## Data on oxygen-doped crystals: change in volume per atom and distance to the site's neighbours

For 19 oxygen-doped crystals, the change in volume per atom and distance to the site's neighbours given here were obtained from PBE calculations carried out with Quantum ESPRESSO 7.5.

```
crystal     crystal structure                                                               defect  change in volume (%)  mean distance to neighbours (Å)
Na5C3N6                 Im-3m                                            O-doped, cell of 28 atoms                 0.564                           1.2652
Ge3N4                   I-43d                                            O-doped, cell of 28 atoms                 2.025                           1.9552
Si3N4                  P6_3/m                                            O-doped, cell of 28 atoms                 0.827                           1.8184
ScN                 rock salt                                            O-doped, cell of 32 atoms                -0.296                           2.2910
HfTiN2                 P4/mmm                                            O-doped, cell of 32 atoms                 0.192                           2.2970
MgHgF4                   Cmmm   O-doped, −0.8% biaxial strain in the (100) plane, cell of 24 atoms                 0.579                           2.0845
Cs3Y3N2                 P-62m                                            O-doped, cell of 24 atoms                -1.715                           2.2942
V3CN2                   P-3m1                                            O-doped, cell of 24 atoms                 0.539                           2.2045
AlGa5P3N3                P3m1                                            O-doped, cell of 36 atoms                 2.331                           2.2256
AlGa4InN6                P3m1                                            O-doped, cell of 48 atoms                 0.800                           2.0370
Ca2HN                   P-3m1                                            O-doped, cell of 36 atoms                -1.064                           2.4253
ScInN2                   P3m1  O-doped, +3.6% biaxial strain in the (0001) plane, cell of 36 atoms                 0.768                           2.2324
AlN                 rock salt                                            O-doped, cell of 54 atoms                 1.232                           2.1117
Zr4CN3                   Cmmm                                            O-doped, cell of 32 atoms                 0.145                           2.3844
Sc4InN5                  C2/m                                            O-doped, cell of 30 atoms                -0.145                           2.3337
ZnGeN2                    R3m                                            O-doped, cell of 28 atoms                 1.913                           2.1218
Ti3Al2MoN2               P3m1                                            O-doped, cell of 32 atoms                -0.127                           2.1208
NbN                 NiAs type                                            O-doped, cell of 36 atoms                 0.283                           2.2540
Ca3BN3                 P4/mmm                                            O-doped, cell of 28 atoms                 0.976                           1.3307
```

There is a general tendency for the distance to the site's neighbours to be smaller in crystals whose change in volume per atom is larger. This is not without exceptions. O-doped AlGa5P3N3, whose change in volume per atom of 2.331 % is larger than that of O-doped Na5C3N6 (0.564 %), has a distance to the site's neighbours of 2.2256 Å, which is larger than the 1.2652 Å of O-doped Na5C3N6. The distance to the site's neighbours is largest for O-doped Ca2HN, at 2.4253 Å, and smallest for O-doped Na5C3N6, at 1.2652 Å.